## Results for films with (010) faces: surface energy and mean nearest-neighbour distance

We computed the surface energy and mean nearest-neighbour distance of 9 films with (010) faces at the SevenNet-0 level in SevenNet 0.13.0, and the table gathers the values.

| crystal | crystal structure | film | surface energy (J/m²) | mean nearest-neighbour distance (Å) |
|---|---|---|---|---|
| TaNb(010) | Cmmm | 9.3 Å | 2.36 | 2.7835 |
| AlIn2SbAs2(010) | Imm2 | 8.6 Å | 0.40 | 2.6087 |
| Al2Ga3Sb4As(010) | Cm | 4.3 Å | 0.33 | 2.5656 |
| NiCu5(010) | C2/m | 11.3 Å | 1.54 | 2.4886 |
| GaInTeS2(010) | Imm2 | 15.0 Å | 0.32 | 2.4245 |
| NiPtGe2(010) | P2_1/m | 5.4 Å | 1.00 | 2.3904 |
| Ti2SO(010) | Imm2 | 9.2 Å | 1.18 | 2.1583 |
| Nb2CrCN2(010) | Imm2 | 6.5 Å | 0.89 | 2.0612 |
| TiGeO4(010) | Cmmm | 12.9 Å | 0.65 | 1.8825 |

In this table, the surface energy shows no clear dependence on the mean nearest-neighbour distance. Looking at the surface energy, the largest value belongs to TaNb(010) (2.36 J/m²) and the smallest to GaInTeS2(010) (0.32 J/m²).